I ran PBEsol calculations in VASP 6.6.1 for 11 crystals that contain molybdenum and collected their Poisson's ratio, elastic constant C12 and longitudinal speed of sound in the table below. The column with the mean atomic mass comes from the formula alone.

| crystal | structure | Poisson's ratio | C12 (GPa) | mean atomic mass (u) | longitudinal speed of sound (km/s) |
|---|---|---|---|---|---|
| TiMoC2 | P4/mmm | 0.219 | 228 | 42 | 9.4 |
| TiMoN2 | P-3m1 | 0.223 | 197 | 43 | 9.3 |
| HfMoN2 | P-3m1 | 0.231 | 177 | 76 | 7.1 |
| TiMoN2 | P6_3/mmc | 0.238 | 222 | 43 | 9.1 |
| NaMoO2 | R-3m | 0.264 | 110 | 38 | 6.9 |
| Ga12Mo | Im-3 | 0.269 | 50 | 72 | 4.4 |
| Ti2PtMo | Heusler | 0.302 | 129 | 97 | 5.6 |
| NbMo | CsCl type | 0.330 | 148 | 94 | 6.1 |
| PtMo3 | Pm-3n | 0.352 | 171 | 121 | 5.7 |
| ZrMo2 | cubic Laves | 0.365 | 169 | 94 | 5.7 |
| CaMoSe4 | I4_1/a | 0.402 | 32 | 75 | 3.2 |

No crystal in the table exceeds CaMoSe4 in Poisson's ratio (0.402), and none falls below TiMoC2 (0.219). I see a tendency for the longitudinal speed of sound to run against the Poisson's ratio: where the Poisson's ratio is higher, the longitudinal speed of sound is mostly lower. Not every crystal fits. Compared with Ga12Mo, PtMo3 has a higher Poisson's ratio (0.352 versus 0.269) but a higher longitudinal speed of sound (5.7 km/s versus 4.4 km/s). Taking only the 3 crystals that contain nitrogen, I get a mean Poisson's ratio of 0.231, compared with 0.313 for all other entries.